The table below lists shear modulus and bulk modulus for 17 crystals that contain nickel. All values were calculated with PET-OMat-S in UPET 0.3.1.

```json
[
  {"crystal": "Cs4MnNi3F12", "structure": "R-3m", "shear modulus (GPa)": 23.1, "bulk modulus (GPa)": 48},
  {"crystal": "In2NiAg", "structure": "C2/m", "shear modulus (GPa)": 27.1, "bulk modulus (GPa)": 76},
  {"crystal": "InNi2Sb", "structure": "Pmma", "shear modulus (GPa)": 37.7, "bulk modulus (GPa)": 104},
  {"crystal": "NiGe2", "structure": "fluorite", "shear modulus (GPa)": 24.2, "bulk modulus (GPa)": 108},
  {"crystal": "CoNi2Ge6", "structure": "I4/mmm", "shear modulus (GPa)": 31.4, "bulk modulus (GPa)": 119},
  {"crystal": "Li3Co2NiO6", "structure": "C2/m", "shear modulus (GPa)": 63.1, "bulk modulus (GPa)": 122},
  {"crystal": "Ti4Ni3P8", "structure": "P-4m2", "shear modulus (GPa)": 76.5, "bulk modulus (GPa)": 140},
  {"crystal": "NiPtRuSi6", "structure": "Imm2", "shear modulus (GPa)": 34.7, "bulk modulus (GPa)": 152},
  {"crystal": "FeNiP4", "structure": "P2/m", "shear modulus (GPa)": 99.2, "bulk modulus (GPa)": 152},
  {"crystal": "NiPd5C2", "structure": "C2", "shear modulus (GPa)": 47.3, "bulk modulus (GPa)": 153},
  {"crystal": "Mn4CoNi2Pt", "structure": "P4mm", "shear modulus (GPa)": 57.9, "bulk modulus (GPa)": 160},
  {"crystal": "FeNi4", "structure": "C2/m", "shear modulus (GPa)": 92.1, "bulk modulus (GPa)": 162},
  {"crystal": "Fe2Ni2PdIr3", "structure": "Pmm2", "shear modulus (GPa)": 107.8, "bulk modulus (GPa)": 171},
  {"crystal": "Al3CoNiRu", "structure": "P3m1", "shear modulus (GPa)": 87.6, "bulk modulus (GPa)": 178},
  {"crystal": "Mg2Co3Ni3C2", "structure": "P-4m2", "shear modulus (GPa)": 80.3, "bulk modulus (GPa)": 182},
  {"crystal": "CdNi3N", "structure": "Pm-3m", "shear modulus (GPa)": 64.9, "bulk modulus (GPa)": 183},
  {"crystal": "FeCoNiPt", "structure": "P4/mmm", "shear modulus (GPa)": 91.6, "bulk modulus (GPa)": 188}
]
```

- The bulk modulus of FeCoNiPt is the highest here, 188 GPa. The bulk modulus of Cs4MnNi3F12 is the lowest, 48 GPa.
- Crystals with a higher bulk modulus mostly have a higher shear modulus as well. It is a tendency, not a strict rule.
- Compare CdNi3N with FeNiP4. CdNi3N has the higher bulk modulus of the two, 183 GPa against 152 GPa. Its shear modulus is still lower, 64.9 GPa against 99.2 GPa.
- The bulk modulus hardly differs between FeNiP4 and NiPd5C2 (152 GPa and 153 GPa). The shear modulus does: 99.2 GPa for FeNiP4, 47.3 GPa for NiPd5C2.